On the mean nearest-neighbour distance and surface energy of films that contain lanthanum

PET-OMat-S calculations in UPET 0.3.1 give the mean nearest-neighbour distance and surface energy shown below for 9 films that contain lanthanum.

<table>
<tr><th>crystal</th><th>crystal structure</th><th>film</th><th>mean nearest-neighbour distance (Å)</th><th>surface energy (J/m²)</th></tr>
<tr><td>La3Pb7(100)</td><td>Cmmm</td><td>7.1 Å</td><td>3.368</td><td>0.6</td></tr>
<tr><td>RbKLa2Te4(010)</td><td>C2/m</td><td>4.7 Å</td><td>3.204</td><td>0.3</td></tr>
<tr><td>LaAu(010)</td><td>Cmcm</td><td>11.4 Å</td><td>3.110</td><td>0.6</td></tr>
<tr><td>LaTiGe2(001)</td><td>Cmcm</td><td>4.1 Å</td><td>2.712</td><td>1.1</td></tr>
<tr><td>LaZnNi(10-10)</td><td>P-62m</td><td>12.6 Å</td><td>2.701</td><td>1.0</td></tr>
<tr><td>LaCu2Ge2(100)</td><td>I4/mmm</td><td>6.4 Å</td><td>2.565</td><td>1.2</td></tr>
<tr><td>LaFeSi(100)</td><td>P4/nmm</td><td>12.1 Å</td><td>2.477</td><td>1.2</td></tr>
<tr><td>LaFe2Si2(100)</td><td>I4/mmm</td><td>8.1 Å</td><td>2.442</td><td>1.8</td></tr>
<tr><td>LaCo2Ge2(100)</td><td>I4/mmm</td><td>4.0 Å</td><td>2.412</td><td>1.3</td></tr>
</table>

LaFe2Si2(100) shows the highest surface energy here (1.8 J/m²), while RbKLa2Te4(010) shows the lowest (0.3 J/m²). Where the mean nearest-neighbour distance is larger, the surface energy is usually lower. One case against the tendency is La3Pb7(100) versus RbKLa2Te4(010): mean nearest-neighbour distance 3.368 Å against 3.204 Å, but surface energy 0.6 J/m² against 0.3 J/m², so the surface energy of La3Pb7(100) is higher.